Crystals that contain carbon and their minimum direct gaps

Calculations with WC, carried out in GPAW, yielded the minimum direct gaps of the 9 crystals that contain carbon shown in the table. Prior to these calculations, the structures were relaxed with r2SCAN. The mean atomic mass listed in the table is obtained from the formula alone.

```
crystal	mean atomic mass (u)	minimum direct gap (eV)
Na2ScPCO7 (P2_1/m)	20.49	4.4
In2H2C (I-4m2)	48.73	1.1
SiC (wurtzite)	20.05	3.9
Sc2H2C (I-4m2)	20.79	1.5
SiCO4 (P-3m1)	17.35	2.0
Si4SnC5 (Cm)	29.11	1.3
Si4GeC5 (Cm)	24.50	1.9
Al4CO4 (Cmc2_1)	20.44	4.0
Lu2H2C (I-4m2)	72.79	1.4
```

Among the crystals listed, Na2ScPCO7 has the largest minimum direct gap, at 4.4 eV, and In2H2C the smallest, at 1.1 eV. A general tendency is observed for the mean atomic mass to fall as the minimum direct gap rises. An exception is formed by Na2ScPCO7 and SiCO4: Na2ScPCO7 has the larger minimum direct gap (4.4 eV against 2.0 eV), yet its mean atomic mass is higher (20.49 u against 17.35 u). The mean minimum direct gap is 3.5 eV among the 3 crystals that contain oxygen and 1.9 eV among the others.